# Table of longitudinal speed of sound, Debye temperature and formation energy: crystals that contain niobium

For 7 crystals that contain niobium, the following table gives the longitudinal speed of sound, Debye temperature and formation energy. All values were calculated with LDA, using VASP 6.6.1.

| crystal | longitudinal speed of sound (km/s) | elastic Debye temperature (K) | formation energy (eV/atom) |
|---|---|---|---|
| SrNbSO2 (P4/mmm) | 6.770 | 477.57 | -2.602 |
| Li2TaNbN4 (C2/m) | 6.469 | 592.15 | -1.308 |
| K2TaNbS6 (P4/mmm) | 6.048 | 388.85 | -1.129 |
| K2TaNbSe6 (P4/mmm) | 4.664 | 275.23 | -0.783 |
| NbAs (I4_1md) | 6.151 | 438.90 | -0.768 |
| NbAlRu2 (P4/mmm) | 6.596 | 489.38 | -0.569 |
| NbMo (CsCl type) | 6.139 | 408.39 | -0.135 |

- As a rule, though not always, the crystals whose Debye temperature is higher are also those whose longitudinal speed of sound is higher.
- The tendency has exceptions. One is Li2TaNbN4, which has a higher Debye temperature than SrNbSO2 (592.15 K against 477.57 K) but a longitudinal speed of sound of 6.469 km/s, lower than the 6.770 km/s of SrNbSO2.
- No crystal in the table exceeds Li2TaNbN4 in Debye temperature, which reaches 592.15 K there, and none falls below K2TaNbSe6, at 275.23 K.